## The density, transverse speed of sound and Poisson's ratio of crystals that contain rhodium

This screening covered 9 crystals that contain rhodium. Their density, transverse speed of sound and Poisson's ratio were computed with LDA in SIESTA 5.4.2 and are collected in the table. Unlike the other columns, the mean atomic mass needs no calculation. The formula gives it.

| crystal | structure | density (g/cm³) | mean atomic mass (u) | transverse speed of sound (km/s) | Poisson's ratio |
|---|---|---|---|---|---|
| ZnCdRh4O8 | F-43m | 7.6 | 51.24 | 2.49 | 0.40 |
| YRh | CsCl type | 8.4 | 95.91 | 2.17 | 0.36 |
| ScRh | CsCl type | 7.8 | 73.93 | 2.88 | 0.33 |
| LiIn2Rh | Heusler | 8.7 | 84.87 | 2.24 | 0.33 |
| ZnRh | CsCl type | 10.9 | 84.14 | 2.98 | 0.31 |
| Al2NiRh | P4/mmm | 7.4 | 53.89 | 3.61 | 0.30 |
| Ga2RhRu | Heusler | 10.8 | 85.86 | 3.13 | 0.30 |
| AlRh | CsCl type | 8.4 | 64.95 | 3.55 | 0.29 |
| RhW | P4/mmm | 16.7 | 143.38 | 3.28 | 0.28 |

In this set, ZnCdRh4O8 has the highest Poisson's ratio: 0.40. RhW lies at the other end, with 0.28. The Poisson's ratio and the transverse speed of sound tend to move in opposite directions in this table. A crystal with a higher Poisson's ratio will most often have a lower transverse speed of sound. A few may break the pattern. Here is a case that breaks the rule. Al2NiRh has a Poisson's ratio of 0.30, RhW one of 0.28. So the Poisson's ratio is higher for Al2NiRh. Its transverse speed of sound is 3.61 km/s, though, and that is higher than 3.28 km/s for RhW.